The table lists outward shift of the neighbours and maximum shift of a host atom for 12 point defects in crystals that contain arsenic, all calculated with PBEsol in VASP.

| crystal | crystal structure | defect | mean outward shift of neighbours (Å) | max. shift of a host atom (Å) |
|---|---|---|---|---|
| Al3In2As5 | R3m | Al vacancy (site 1 of 3), cell of 29 atoms | −0.55 | 2.012 |
| InAs | zinc blende | In vacancy, cell of 31 atoms | −0.41 | 0.408 |
| AlIn4As4P | Cm | In vacancy (site 1 of 4), cell of 29 atoms | −0.39 | 0.485 |
| Al2SbAs | P3m1 | Al vacancy (next to 1 As and 3 Sb), cell of 35 atoms | −0.36 | 0.419 |
| Al3GaSbAs2P | Pm | Al vacancy (next to 3 As and 1 Sb), cell of 31 atoms | −0.33 | 0.857 |
| Al3InSb2As2 | Pmm2 | Al vacancy (site 3 of 3), cell of 31 atoms | −0.31 | 0.511 |
| In5As3P2 | R3m | In vacancy (site 5 of 5), cell of 29 atoms | −0.19 | 0.317 |
| MgSiAs2 | I-42d | Si-on-Mg antisite, cell of 32 atoms | −0.15 | 0.153 |
| LiFeAs | P4/nmm | Fe vacancy, cell of 23 atoms | −0.09 | 0.131 |
| Fe4SbAs | P4mm | Sb-on-As antisite, cell of 24 atoms | 0.08 | 0.310 |
| GaInAsN | P3m1 | In-on-Ga antisite, cell of 36 atoms | 0.21 | 0.215 |
| Al2Ga3Sb4As | R3m | Sb-on-Ga antisite (site 3 of 3), cell of 30 atoms | 0.26 | 0.275 |

The outward shift of the neighbours broadly runs against the maximum shift of a host atom: a larger maximum shift of a host atom usually comes with a smaller outward shift of the neighbours. The trend fails for the Al vacancy in Al3GaSbAs2P and the In vacancy in InAs. Although the maximum shift of a host atom of the Al vacancy in Al3GaSbAs2P is larger (0.857 Å, against 0.408 Å), its outward shift of the neighbours is larger, at −0.33 Å against −0.41 Å. For the 6 entries that contain aluminium, the mean maximum shift of a host atom comes to 0.760 Å, against 0.256 Å for the others. The largest maximum shift of a host atom in the table is that of the Al vacancy in Al3In2As5 (2.012 Å), the smallest that of the Fe vacancy in LiFeAs (0.131 Å).